This table covers 18 crystals of two elements. Its columns give the volume per atom and minimum direct gap. The numbers come from rVV10 calculations run in the unnamed code. Note the mean atomic mass in the table. It depends only on the formula and is not a calculation result.

\begin{tabular}{lrrrr}
\hline
crystal & structure & mean atomic mass (u) & volume per atom (Å³) & minimum direct gap (eV) \\
\hline
CO2 & I-42d & 14.7 & 7.77 & 7.96 \\
AlN & wurtzite & 20.5 & 10.70 & 4.07 \\
BP & zinc blende & 20.9 & 11.89 & 3.45 \\
MgS & Cmcm & 28.2 & 20.41 & 2.88 \\
CS2 & Pbcn & 25.4 & 25.33 & 2.64 \\
C11F7 & C2/m & 14.7 & 12.16 & 2.17 \\
AlN & P-6m2 & 20.5 & 12.87 & 2.06 \\
PbO & Pbcm & 111.6 & 19.97 & 2.03 \\
MoO3 & P2\_1/c & 36.0 & 13.35 & 1.75 \\
SnO & Cmce & 67.4 & 18.78 & 1.64 \\
GaN & Fmm2 & 41.9 & 14.45 & 1.44 \\
HfSe2 & R-3m & 112.1 & 26.41 & 1.38 \\
MoSe2 & R3m & 84.6 & 21.30 & 1.38 \\
Nb2S5 & Pmmn & 49.4 & 28.18 & 0.89 \\
HfS2 & Pa-3 & 80.9 & 21.11 & 0.70 \\
FeCl3 & R-3 & 40.5 & 23.20 & 0.64 \\
MoS3 & P2\_1/m & 48.0 & 24.28 & 0.55 \\
PbSe & rock salt & 143.1 & 30.40 & 0.36 \\
\hline
\end{tabular}

A pattern appears when we sort by volume per atom. As the volume per atom becomes larger, the minimum direct gap mostly becomes smaller. Some crystals may break the pattern. Take CS2 and GaN as a counterexample. Their volume per atom values are 25.33 Å³ and 14.45 Å³. Their minimum direct gap values are 2.64 eV and 1.44 eV. So CS2 has the larger volume per atom, but its minimum direct gap is larger. Let us start with the minimum direct gap. CO2 has the largest minimum direct gap in the table, at 7.96 eV. PbSe has the smallest, at 0.36 eV.